### The formation energy and lattice parameter a of crystals of space group P-42m that contain selenium

I used GPAW with PBE to calculate the formation energy and lattice parameter a for 8 crystals of space group P-42m that contain selenium. The table gives the values I obtained. I added the mean atomic mass for comparison. It is taken from the formula and is not an output of the calculations.

```
crystal,formation energy (eV/atom),a (Å),mean atomic mass (u)
Y4P2SeS2,-1.33,6.4955,62
Zr3HfSe8,-1.09,6.6000,90
NaLi2ZrCuSe4,-1.07,6.4125,56
Y4P2Se2S,-1.28,6.5530,68
NaLi2HfCuSe4,-1.06,6.4086,66
NaLi2CuMoSe4,-0.65,6.3007,57
NaLi2TiCuSe4,-1.05,6.2936,52
Zr2HfGeSe8,-0.89,6.5721,89
```

Of all the crystals in the table, Zr3HfSe8 has the largest lattice parameter a (6.6000 Å) and NaLi2TiCuSe4 the smallest (6.2936 Å). As far as I can see, the lattice parameter a tends to be larger where the mean atomic mass is higher, with some exceptions. An example that breaks the pattern is NaLi2HfCuSe4 compared with Y4P2SeS2. Its mean atomic mass (66 u) is higher than that of Y4P2SeS2 (62 u), and still its lattice parameter a (6.4086 Å) is smaller than the 6.4955 Å of Y4P2SeS2. For NaLi2TiCuSe4 6.2936 Å, NaLi2ZrCuSe4 6.4125 Å, NaLi2HfCuSe4 6.4086 Å, where only one element changes down a group, I found that the lattice parameter a neither increases nor decreases throughout.